For 12 crystals of space group P-1, the formation energy and volume per atom were calculated with PBEsol, using the unnamed code, and are summarised in the table.

```
crystal     formation energy (eV/atom)  volume per atom (Å³)
Li4SeSO8                        −1.741                 12.42
ZrSiGeSnO8                      −2.345                 10.39
TaVS5                           −0.755                 18.28
HfTi2VO8                        −2.989                 10.69
TaVO5                           −2.569                 11.02
TaVSe5                          −0.515                 21.09
TiVMo2O8                        −2.315                 10.46
TaNbW2Si8                       −0.500                 13.88
RuSb4                           −0.032                 25.15
Si4GeSn                          0.054                 22.49
Na4CuPdF8                       −2.139                 12.80
ZrHfSi4                         −0.714                 16.09
```

The formation energy and the volume per atom tend to rise together, with a higher formation energy usually accompanied by a larger volume per atom. An exception is seen for ZrSiGeSnO8 and HfTi2VO8: ZrSiGeSnO8 has the higher formation energy of the two (−2.345 eV/atom against −2.989 eV/atom), yet its volume per atom is smaller (10.39 Å³ against 10.69 Å³). Averaged over the 5 crystals that contain oxygen, the formation energy is −2.392 eV/atom. For the remaining crystals the average is −0.657 eV/atom.